# Results for films that contain nitrogen: ionisation energy, electron affinity and minimum direct gap

For 13 films that contain nitrogen I computed the ionisation energy, electron affinity and minimum direct gap with PBEsol in GPAW. The table gives the results. All structures come from an earlier relaxation with PBE.

| crystal | crystal structure | film | ionisation energy (eV) | electron affinity (eV) | minimum direct gap (eV) |
|---|---|---|---|---|---|
| TaNO(001) | P2_1/c | 10.3 Å | 7.0 | 5.181 | 1.8 |
| ScAl2Ga3N6(10-10) | P31m | 14.6 Å | 6.0 | 3.763 | 2.2 |
| GaAl3N4(11-20) | P3m1 | 4.7 Å | 5.5 | 3.712 | 1.8 |
| GaInN2(11-20) | R3m | 10.2 Å | 5.4 | 4.741 | 0.7 |
| Al2PN(11-20) | R3m | 6.9 Å | 5.3 | 4.007 | 1.3 |
| AlGaPN(11-20) | R3m | 5.3 Å | 5.3 | 4.688 | 0.8 |
| Al5In2N7(11-20) | – | 11 Å, In at the surface | 5.2 | 3.884 | 1.3 |
| MgSnN2(11-20) | P3m1 | 8.6 Å | 5.1 | 4.927 | 0.2 |
| ScGaN2(11-20) | P3m1 | 6.8 Å | 4.5 | 2.545 | 2.0 |
| Li2SnN2(10-11) | P-3m1 | 7.6 Å | 3.9 | 2.731 | 1.4 |
| Sc2InN3(10-10) | P-3m1 | 8.5 Å | 3.8 | 3.490 | 0.4 |
| ScGa3N4(10-10) | – | 11 Å, Sc at the surface | 3.6 | 2.209 | 1.4 |
| La2YSc3In3N9(010) | – | 7 Å, La at the surface | 3.4 | 2.287 | 1.4 |

The largest electron affinity I found is that of TaNO(001) (5.181 eV). The smallest electron affinity is that of ScGa3N4(10-10) (2.209 eV). As a tendency, I see a larger electron affinity in the crystals whose ionisation energy is higher. An exception to this tendency: ScAl2Ga3N6(10-10) has an ionisation energy of 6.0 eV, above the 5.1 eV of MgSnN2(11-20), but its electron affinity (3.763 eV) is smaller than that of MgSnN2(11-20) (4.927 eV).